Band gaps of crystals that contain nitrogen

The table below covers 8 crystals that contain nitrogen. The band gaps in it were calculated with r2SCAN, using VASP. Before these calculations, the crystal structures had already been relaxed with PBEsol. Keep in mind that the mean atomic mass comes from the formula, not from the calculations.

\begin{tabular}{lrr}
\hline
crystal & mean atomic mass (u) & band gap (eV) \\
\hline
AlGa2InPN3 (Pm) & 44.28 & 0.00 \\
Li5TiAs2N (P4/mmm) & 27.38 & 0.00 \\
LuCuBrN (P3m1) & 83.11 & 2.22 \\
Ta3NbN4 (Imm2) & 86.47 & 0.00 \\
Ge3N4 (P31c) & 39.13 & 2.78 \\
Ti4VCN4 (Immm) & 31.04 & 0.00 \\
ScAl2GaInN5 (Cm) & 35.35 & 2.56 \\
Sc3GaInN5 (I4mm) & 38.94 & 0.84 \\
\hline
\end{tabular}

For Ge3N4 and Sc3GaInN5 the mean atomic mass hardly differs (39.13 u and 38.94 u), while the band gap clearly does (2.78 eV and 0.84 eV). So here the band gap doesn't follow the mean atomic mass in any obvious way.